The table below lists the density, band gap and volume per atom of 10 crystals of space group Amm2, all calculated with r2SCAN in VASP.

```
crystal,density (g/cm³),band gap (eV),volume per atom (Å³)
Ga3InP4,4.305,1.5,21.6
GaIn3P4,4.588,1.0,24.3
Ga3AlAs4,4.881,1.2,22.8
AlIn3As4,5.165,0.6,27.0
InB3As4,5.360,0.0,17.3
TiAl,3.869,0.0,16.1
Ga4P3N,4.484,0.1,17.9
BN,2.279,4.8,9.0
BaSrTi2O6,5.483,2.2,12.6
Ga4AsP3,4.448,1.7,20.8
```

No clear link between band gap and volume per atom emerges from these rows.